# Calculated formation energy, density and mean nearest-neighbour distance for crystals of space group Pm

This log entry collects the formation energy, density and mean nearest-neighbour distance of 11 crystals of space group Pm, calculated at the WC level in SIESTA. For reference, the mean atomic mass is read off the formula rather than calculated.

| crystal | formation energy (eV/atom) | mean atomic mass (u) | density (g/cm³) | mean nearest-neighbour distance (Å) |
|---|---|---|---|---|
| Sr6Ca5La3 | 0.082 | 82 | 3.198 | 3.84 |
| Al2Ni2CuAg5 | 0.120 | 77 | 8.589 | 2.64 |
| Zr3Hf5Si8 | −0.943 | 87 | 8.477 | 2.58 |
| Zr3Ta5Si8 | −0.660 | 88 | 9.164 | 2.53 |
| AlGaSbAs | −0.226 | 73 | 4.631 | 2.53 |
| ZnCd3Te2S2 | −0.445 | 90 | 5.306 | 2.52 |
| Ca4ClF7 | −3.948 | 27 | 3.041 | 2.28 |
| MgCd3O4 | −1.459 | 53 | 5.804 | 2.10 |
| Zr3Si3N8 | −1.405 | 34 | 4.098 | 1.83 |
| Hf3Si3N8 | −1.473 | 52 | 6.494 | 1.82 |
| Ti3Si3N8 | −1.455 | 24 | 3.350 | 1.79 |

On the whole, mean nearest-neighbour distance and formation energy rise together. Where the mean nearest-neighbour distance is larger, the formation energy is mostly higher too. An exception is Ca4ClF7 against Ti3Si3N8. Its mean nearest-neighbour distance is larger (2.28 Å against 1.79 Å), yet its formation energy is lower (−3.948 eV/atom against −1.455 eV/atom). Down one group of the periodic table: Ti3Si3N8 −1.455 eV/atom, Zr3Si3N8 −1.405 eV/atom, Hf3Si3N8 −1.473 eV/atom. The formation energy neither rises nor falls all the way. The highest formation energy in the table belongs to Al2Ni2CuAg5 (0.120 eV/atom), the lowest formation energy to Ca4ClF7 (−3.948 eV/atom).